## Selected crystals that contain nitrogen: calculated shear modulus and volume per atom

This table contains calculated shear modulus and volume per atom for 14 crystals that contain nitrogen. Method: SevenNet-l3i5. Code: SevenNet 0.13.0.

\begin{tabular}{lrrr}
\hline
crystal & structure & shear modulus (GPa) & volume per atom (Å³) \\
\hline
Sr4MgZnN4 & Cmmm & 29.6 & 20.0 \\
ZrHfN & P-42\_1m & 56.5 & 16.0 \\
ZrHf3N2 & Amm2 & 57.4 & 15.8 \\
AlMoN2 & P3m1 & 58.2 & 11.5 \\
Y6AlGaN8 & C2/m & 73.7 & 13.4 \\
YSc2In2N5 & Imm2 & 89.9 & 12.9 \\
Sc2AlGa3N6 & C2/m & 91.1 & 10.2 \\
HfTiVN3 & P-3m1 & 99.8 & 10.0 \\
Al3InN4 & Cmmm & 103.2 & 9.7 \\
ZrTi2TaN4 & C2/m & 110.6 & 10.5 \\
ScN & NiAs type & 112.4 & 11.8 \\
Ti3VN4 & Pm-3m & 114.8 & 9.5 \\
NbCrCN & P4/mmm & 118.5 & 10.2 \\
Hf4CN3 & Pmmm & 129.4 & 11.9 \\
\hline
\end{tabular}

A larger volume per atom mostly goes with a lower shear modulus in these crystals. An exception is Hf4CN3: its volume per atom is larger than that of HfTiVN3 (11.9 Å³ against 10.0 Å³), yet its shear modulus is higher (129.4 GPa against 99.8 GPa).

Comparison of ScN with Sc2AlGa3N6 gives a further exception. For volume per atom, ScN gives 11.8 Å³ and Sc2AlGa3N6 gives 10.2 Å³, so ScN has the larger volume per atom. For shear modulus, ScN gives 112.4 GPa and Sc2AlGa3N6 gives 91.1 GPa, so the shear modulus of ScN is higher. Hf4CN3 has the highest shear modulus in the table, 129.4 GPa. The lowest is that of Sr4MgZnN4, 29.6 GPa.